## Computed density of states near the Fermi level and formation energy for crystals that contain lead

This table contains the density of states near the Fermi level and formation energy of 7 crystals that contain lead. All values were obtained from calculations with PBEsol in Quantum ESPRESSO.

| crystal | structure | DOS within 0.2 eV of the Fermi level (states/eV per atom) | formation energy (eV/atom) |
|---|---|---|---|
| ZnPdPb2 | Pmm2 | 0.38 | -0.0407 |
| HgPbTeSe | R3m | 0.29 | -0.2258 |
| Zn2Pb | antifluorite | 0.29 | 0.3290 |
| TaRuPb2O6 | Pmm2 | 0.29 | -1.6844 |
| Ge3Sn2Pb2C | R3m | 0.19 | 0.5259 |
| TiPb2C3 | P3m1 | 0.56 | 1.2815 |
| LiPb | CsCl type | 0.34 | -0.2967 |

The formation energy ranges from -1.6844 eV/atom for TaRuPb2O6 to 1.2815 eV/atom for TiPb2C3. The formation energy does not appear to follow the density of states near the Fermi level in any consistent way across this set of crystals.